Below are minimum direct gap, electron affinity and ionisation energy for 9 films with (010) faces that contain carbon. All values come from PBE calculations run in CP2K 2026.2. Structure relaxation had been done beforehand with PBEsol.

```
crystal,crystal structure,film,minimum direct gap (eV),electron affinity (eV),ionisation energy (eV)
Mg3NiC4(010),Immm,8.6 Å,0.56,3.735,4.072
Pt2GeCO2(010),Pc,10.8 Å,0.69,5.637,6.157
Si6Ge3C(010),Cm,3.8 Å,0.74,4.303,5.033
Si3Ge3SnC(010),Cm,3.8 Å,0.86,4.366,5.031
Si2Ge3C(010),Cm,3.6 Å,1.21,4.246,5.010
Si3GeC(010),Cm,3.5 Å,1.38,4.222,5.095
CaC2(010),C2/c,6.1 Å,1.80,3.120,4.924
Ge2SnC3(010),Imm2,"5.0 Å, H-capped",2.69,1.769,4.415
KLaC2O6(010),C2/m,5.0 Å,4.01,2.309,6.306
```

Most crystals with a larger electron affinity have a smaller minimum direct gap, with some exceptions. Si3Ge3SnC(010) and Mg3NiC4(010) go against this. Si3Ge3SnC(010) has the larger electron affinity (4.366 eV against 3.735 eV), yet its minimum direct gap, 0.86 eV, is larger than that of Mg3NiC4(010), 0.56 eV. No crystal in the table exceeds the minimum direct gap of KLaC2O6(010), 4.01 eV, and none falls below that of Mg3NiC4(010), 0.56 eV.